## Computed minimum optical phonon frequency, density, band gap and volume per atom of selected crystals of space group I-42m

We calculated the minimum optical phonon frequency, density, band gap and volume per atom of 8 crystals of space group I-42m with PBE in the unnamed plane-wave code, and the table summarizes the results.

```
crystal     min. optical phonon at Γ (cm⁻¹)  density (g/cm³)  band gap (eV)  volume per atom (Å³)
SrSn2PbO6                            -99.66              7.5          1.391                 13.84
Zn2InCuSe4                            62.49              5.3          0.177                 24.47
SrZr2PbO6                            -91.01              6.7          3.372                 14.30
Be3CoO4                              241.40              3.8          0.755                  8.12
Li2CdGeSe4                            54.79              4.2          1.323                 25.20
SrTi2PbO6                           -169.88              6.6          1.946                 12.33
ZrHf3O8                               37.32              9.1          4.455                 11.43
SrHf2PbO6                            -84.98              8.8          3.441                 14.12
```

The band gap and the density tend to go together in this table: a larger band gap usually comes with a higher density. SrZr2PbO6 and SrSn2PbO6 go against this trend. SrZr2PbO6 has the larger band gap of the two (3.372 eV against 1.391 eV), yet its density (6.7 g/cm³) is lower than that of SrSn2PbO6 (7.5 g/cm³). Of all the crystals listed, ZrHf3O8 has the highest density, at 9.1 g/cm³. The lowest value belongs to Be3CoO4, at 3.8 g/cm³.

With PBE, calculated band gaps tend to be smaller than measured ones, so the values here should be read with that in mind. As a rule, PBE overestimates volumes slightly, so the densities it gives are slightly low. In the phonon table, negative frequencies are the usual way of writing imaginary ones. An imaginary frequency means the structure is not stable in this form.